Using the unnamed code with PBE, we obtained the ionisation energy, electron affinity, surface energy and band gap of 15 films with (100) faces, listed below.

| crystal | crystal structure | film | ionisation energy (eV) | electron affinity (eV) | surface energy (J/m²) | band gap (eV) |
|---|---|---|---|---|---|---|
| HfO2(100) | Pca2_1 | 10.6 Å | 7.008 | 2.9 | 1.15 | 4.135 |
| TaVO5(100) | Pmn2_1 | 9.4 Å | 6.562 | 4.9 | 0.55 | 1.631 |
| ZnSiO3(100) | C2/m | 19.9 Å | 6.426 | 5.0 | 1.44 | 1.454 |
| Sr2TiSnO6(100) | I4/m | 8.5 Å | 6.085 | 3.7 | 0.95 | 2.406 |
| HfTiO4(100) | C2/m | 5.1 Å | 6.075 | 3.2 | 0.93 | 2.842 |
| ZrO2(100) | P4_2/nmc | 10.9 Å | 5.931 | 2.4 | 0.89 | 3.552 |
| ZrSO(100) | P4/nmm | 14.4 Å | 5.891 | 4.6 | 0.71 | 1.288 |
| Al4GaP5(100) | Imm2 | 7.8 Å | 5.703 | 4.3 | 0.87 | 1.452 |
| SrZrTiPbO6(100) | I-4 | 5.7 Å | 4.964 | 1.7 | 0.65 | 3.247 |
| Sr2NiMoO6(100) | I4/m | 11.1 Å | 4.939 | 4.7 | 0.89 | 0.191 |
| AlIn2As2N(100) | Imm2 | 7.7 Å | 4.780 | 4.6 | 0.27 | 0.152 |
| GaIn4Sb5(100) | I-4m2 | 7.0 Å | 4.561 | 4.3 | 0.40 | 0.255 |
| Sr2NiWO6(100) | I4/m | 5.6 Å | 4.176 | 3.5 | 0.79 | 0.655 |
| MgCoO2(100) | Pmn2_1 | 4.9 Å | 3.938 | 3.6 | 0.90 | 0.352 |
| Y2ScInN4(100) | I-4m2 | 12.0 Å | 3.673 | 2.5 | 0.88 | 1.146 |

The ionisation energy is highest for HfO2(100) (7.008 eV) and lowest for Y2ScInN4(100) (3.673 eV). The band gap and the ionisation energy broadly rise together: where the band gap is larger, the ionisation energy is mostly higher. For ZrO2(100) and TaVO5(100) the pattern is reversed: ZrO2(100) leads in band gap (3.552 eV against 1.631 eV), yet its ionisation energy is lower (5.931 eV against 6.562 eV). Likewise, SrZrTiPbO6(100) combines a larger band gap than ZnSiO3(100) (3.247 eV compared with 1.454 eV) with an ionisation energy that is lower (4.964 eV compared with 6.426 eV). The mean ionisation energy comes to 4.338 eV across the 3 crystals that contain indium, and to 5.641 eV across the others.